**Calculated products of resistivity and mean free path for crystals that contain palladium**

This table lists the products of resistivity and mean free path of 8 crystals that contain palladium. The values were calculated with r2SCAN in the unnamed code. Before these calculations, all structures were relaxed with PBEsol. The mean atomic mass column was not calculated. It comes from the formula of each crystal.

\begin{tabular}{lrrr}
\hline
crystal & structure & resistivity × mean free path (×10⁻¹⁶ Ω m²) & mean atomic mass (u) \\
\hline
PdSiGe & P4/nmm & 7.755 & 69.05 \\
LiPd2Ge & Heusler & 7.745 & 73.10 \\
BaPd2As2 & I4/mmm & 14.285 & 100.00 \\
Pd2BC2 & I4/mmm & 11.857 & 49.53 \\
InAuPd & half-Heusler & 8.890 & 139.40 \\
PdS & NiAs type & 13.974 & 69.24 \\
TiPdSi & P4/nmm & 9.756 & 60.79 \\
InPd & CsCl type & 8.938 & 110.62 \\
\hline
\end{tabular}

There is no obvious pattern linking the mean atomic mass to the product of resistivity and mean free path in these data.